# Crystals that contain iridium compared by mean nearest-neighbour distance and density

This table gives calculated values of the mean nearest-neighbour distance and density for 16 crystals that contain iridium, obtained with optB88-vdW in CP2K 2026.2. No calculation is involved in the mean atomic mass, which follows from the composition given by the formula. Such calculations leave open whether all these crystals can be made. Several of them exist only on paper.

| crystal | structure | mean nearest-neighbour distance (Å) | mean atomic mass (u) | density (g/cm³) |
|---|---|---|---|---|
| TaIr3 | Cu3Au type | 2.77 | 189.4 | 20.846 |
| NbIr3 | Cu3Au type | 2.78 | 167.4 | 18.381 |
| ZrIr3 | Cu3Au type | 2.81 | 167.0 | 17.606 |
| IrRu | WC type | 2.70 | 146.6 | 17.086 |
| CoIrRuW | Pmmm | 2.66 | 134.0 | 16.329 |
| NbIr | P4/mmm | 2.82 | 142.6 | 14.630 |
| TiAlIrW | F-43m | 2.69 | 112.7 | 12.500 |
| IrRuSiGe | P4mm | 2.58 | 98.5 | 11.561 |
| Sr2Ta2GaIr4 | C2/m | 2.67 | 152.9 | 11.487 |
| IrO2 | rutile | 1.97 | 74.7 | 11.479 |
| PdIrGe2 | P2_1/c | 2.50 | 111.0 | 11.050 |
| PdIrGe2 | Pmc2_1 | 2.50 | 111.0 | 11.028 |
| TiAlIrRu | P4mm | 2.62 | 92.0 | 10.748 |
| LaIr2Si2 | I4/mmm | 2.59 | 115.9 | 10.723 |
| IrSb3 | Im-3 | 2.69 | 139.4 | 8.631 |
| Al6CuIr | P-6m2 | 2.51 | 52.2 | 5.509 |

NbIr has the largest mean nearest-neighbour distance in the table (2.82 Å). The smallest mean nearest-neighbour distance is found for IrO2 (1.97 Å). Crystals with a larger mean nearest-neighbour distance tend to have a higher mean atomic mass. NbIr and TaIr3 run against this tendency. Although the mean nearest-neighbour distance of NbIr is larger, 2.82 Å as against 2.77 Å, its mean atomic mass (142.6 u) is lower than that of TaIr3 (189.4 u). PdIrGe2 (Pmc2_1) and Al6CuIr have nearly the same mean nearest-neighbour distance (2.50 Å and 2.51 Å) but clearly different mean atomic masses (111.0 u and 52.2 u).